Band gap, volume per atom and density, computed for crystals of four elements

We calculated band gap, volume per atom and density for 9 crystals of four elements with PBEsol, using GPAW, and put the results in the table below. Just to be clear, the mean atomic mass comes from the formula, not from the calculations.

| crystal | band gap (eV) | volume per atom (Å³) | mean atomic mass (u) | density (g/cm³) |
|---|---|---|---|---|
| YAl2InO6 (R3) | 3.404 | 10.9 | 35.4 | 5.38 |
| HfTiSn2O6 (I4mm) | 1.407 | 13.2 | 56.0 | 7.04 |
| SiGe3Sn2N8 (C2) | 1.284 | 12.1 | 42.5 | 5.82 |
| Al2In2SeS5 (C2) | 1.159 | 20.0 | 52.3 | 4.34 |
| Li3AlGa2O6 (P31m) | 0.831 | 10.9 | 23.6 | 3.61 |
| CsRbGe2I6 (P4/mmm) | 0.312 | 40.3 | 112.5 | 4.64 |
| MnCdTeSe (R3m) | 0.292 | 28.8 | 93.5 | 5.38 |
| Ag4SiGeSb4 (Amm2) | 0.000 | 23.1 | 101.9 | 7.33 |
| KCrBi2O7 (C2) | 0.000 | 17.5 | 56.5 | 5.35 |

Crystals with a higher mean atomic mass mostly have a smaller band gap. It doesn't hold for HfTiSn2O6 compared with Li3AlGa2O6. Its mean atomic mass is higher (56.0 u against 23.6 u), yet its band gap, at 1.407 eV, is larger than that of Li3AlGa2O6, at 0.831 eV.